Calculated electron affinity and mean nearest-neighbour distance of films with (010) faces

What follows is a set of 8 films with (010) faces, with the electron affinity and mean nearest-neighbour distance of each worked out by calculation with PBEsol in GPAW 26.7.0.

```
crystal         crystal structure    film  electron affinity (eV)  mean nearest-neighbour distance (Å)
Y2Si2O7(010)               P2_1/c  16.2 Å                    2.33                               1.7449
ZrO2(010)                  P2_1/c   5.2 Å                    1.56                               1.9650
ZrHfO4(010)                P2_1/m   7.1 Å                    2.37                               2.0079
Zn2BeSeS2(010)               Imm2  16.7 Å                    3.25                               2.1862
NaLiS2(010)                  C2/m  11.4 Å                    3.69                               2.3860
Ga3InAs4(010)                  Cm   6.1 Å                    4.47                               2.4713
Ge2Sb2Te5(010)                 Cm  12.0 Å                    4.16                               2.8008
YTlBr4(010)                  Cmmm  10.5 Å                    3.59                               2.8463
```

Of all the crystals here, Ga3InAs4(010) has the largest electron affinity, at 4.47 eV, and ZrO2(010) the smallest electron affinity, at 1.56 eV. As a loose trend, the electron affinity is larger in those crystals whose mean nearest-neighbour distance is larger. The trend is not without exceptions. The mean nearest-neighbour distance of YTlBr4(010) is larger than that of Ga3InAs4(010), 2.8463 Å compared with 2.4713 Å, but the electron affinity of YTlBr4(010) is smaller: 3.59 eV against 4.47 eV. A mean electron affinity of 2.09 eV for the 3 crystals that contain oxygen compares with 3.83 eV for all the others.